**Calculated density of states near the Fermi level and defect formation energy for phosphorus vacancies**

Here are calculated density of states near the Fermi level and defect formation energy for 17 phosphorus vacancies. The calculations were done with r2SCAN in VASP.

```
crystal,crystal structure,defect,DOS within 0.4 eV of the Fermi level (states/eV per atom),defect formation energy (eV)
Ga5AsP2N2,R3m,"P vacancy (site 2 of 2), cell of 39 atoms",0.11,2.94
AlP,NiAs type,"P vacancy, cell of 47 atoms",0.11,2.12
In4SbPN2,Cm,"P vacancy, cell of 31 atoms",0.13,-0.04
Al3In3Sb2AsP3,Pmm2,"P vacancy (next to 3 Al and 1 In), cell of 47 atoms",0.13,3.22
ScAl2GaP4,P4/mmm,"P vacancy (next to 4 Al, 1 Ga and 1 Sc), +3% biaxial strain in the (001) plane, cell of 31 atoms",0.20,1.05
Y3InP4,Pm-3m,"P vacancy (next to 2 In and 4 Y), cell of 31 atoms",0.21,1.98
SrCuP,P6_3/mmc,"P vacancy, cell of 23 atoms",0.23,4.04
TaNbP2,Cm,"P vacancy (site 2 of 6), cell of 35 atoms",0.28,4.42
CaCuP,P6_3/mmc,"P vacancy, cell of 23 atoms",0.30,4.22
Nb4AsP3,Pmm2,"P vacancy (site 3 of 3), cell of 31 atoms",0.34,4.39
WP2,C2/m,"P vacancy (8-fold site), cell of 35 atoms",0.36,2.09
Nb2PC,P6_3/mmc,"P vacancy, cell of 31 atoms",0.36,2.56
HfRuP,P-62m,"P vacancy (next to 6 Hf and 3 Ru), cell of 26 atoms",0.42,4.09
ZrRuP,P-62m,"P vacancy (next to 6 Ru and 3 Zr), cell of 26 atoms",0.42,2.16
NbPS,Immm,"P vacancy, cell of 29 atoms",0.43,1.47
ZrFe4P2,P4_2/mnm,"P vacancy, cell of 27 atoms",0.58,3.32
Sc7P3,P6_3mc,"P vacancy, cell of 39 atoms",0.93,0.70
```

I see no clear relation between density of states near the Fermi level and defect formation energy in this table. The 3 crystals that contain aluminium have a mean density of states near the Fermi level of 0.15 states/eV per atom. The others average 0.36 states/eV per atom. I treat the defects as neutral, with energies given for atoms exchanged with the pure elements.